Values of density, density of states near the Fermi level and mean nearest-neighbour distance in crystals that contain oxygen

The 14 crystals that contain oxygen in the table below were calculated with mBEEF in VASP, and for each we give the density, density of states near the Fermi level and mean nearest-neighbour distance.

```
crystal             density (g/cm³)  DOS within 0.2 eV of the Fermi level (states/eV per atom)  mean nearest-neighbour distance (Å)
ZrO (P-62m)                     6.9                                                        0.0                               2.1770
TaFePb2O6 (P4/mmm)              9.6                                                        0.1                               2.1190
La2CuO4 (I4/mmm)                6.7                                                        0.1                               2.2074
Ca2TaFeO6 (P4/mmm)              5.6                                                        0.1                               2.0773
SrAl2SnO6 (P4/mmm)              5.8                                                        0.2                               1.9856
Al2SnPbO6 (P4/mmm)              7.6                                                        0.2                               1.9914
BaSrTa2O6 (P4/mmm)              8.5                                                        0.2                               2.1886
AgAuO2 (R-3m)                   9.1                                                        0.4                               2.1064
LaYTi2O6 (P4/mmm)               5.9                                                        0.4                               2.0987
IrO2 (rutile)                  11.8                                                        0.5                               1.9550
RuO2 (rutile)                   7.1                                                        0.5                               1.9315
La3InO (Pm-3m)                  7.0                                                        0.7                               2.7371
La3ScO (Pm-3m)                  6.0                                                        0.9                               2.7615
SrEuTi2O6 (I-42m)               6.0                                                        1.0                               2.0900
```

The density of states near the Fermi level and the mean nearest-neighbour distance do not appear to be related in any systematic way here. Looking at the mean nearest-neighbour distance, the largest value belongs to La3ScO (2.7615 Å) and the smallest to RuO2 (1.9315 Å).